Films with (11-20) faces compared by electron affinity, mean nearest-neighbour distance, minimum direct gap and surface energy

The table lists the electron affinity, mean nearest-neighbour distance, minimum direct gap and surface energy of 8 films with (11-20) faces, calculated with r2SCAN in GPAW.

\begin{tabular}{lrrrrrr}
\hline
crystal & crystal structure & film & electron affinity (eV) & mean nearest-neighbour distance (Å) & minimum direct gap (eV) & surface energy (J/m²) \\
\hline
CsGeCl3(11-20) & R3m & 7.7 Å & 2.505 & 2.575 & 3.56 & 0.1 \\
MgPbTeSe(11-20) & R3m & 4.3 Å & 3.115 & 2.682 & 2.55 & 0.2 \\
AlAs(11-20) & wurtzite & 18.0 Å & 3.690 & 2.440 & 2.01 & 0.8 \\
Ga3AlAs4(11-20) & P3m1 & 10.0 Å & 3.824 & 2.435 & 1.81 & 0.7 \\
HfSiC2(11-20) & P3m1 & 10.1 Å & 2.296 & 1.912 & 1.53 & 1.4 \\
GaInAs2(11-20) & R3m & 6.2 Å & 4.578 & 2.493 & 0.94 & 0.6 \\
Ge5C(11-20) & P3m1 & 3.8 Å & 4.312 & 2.151 & 0.86 & 0.6 \\
Si3C(11-20) & P3m1 & 8.4 Å & 4.507 & 1.987 & 0.60 & 0.7 \\
\hline
\end{tabular}

Of the crystals listed, HfSiC2(11-20) has the highest surface energy, 1.4 J/m², and CsGeCl3(11-20) has the lowest, 0.1 J/m². In most of the table, where the mean nearest-neighbour distance is larger, the surface energy is lower.

AlAs(11-20) and Ge5C(11-20) run against this tendency. Although the mean nearest-neighbour distance of AlAs(11-20) is larger, 2.440 Å as against 2.151 Å, its surface energy (0.8 J/m²) is higher than that of Ge5C(11-20) (0.6 J/m²). The 3 crystals that contain carbon have a mean surface energy of 0.9 J/m². For the others the mean is 0.5 J/m².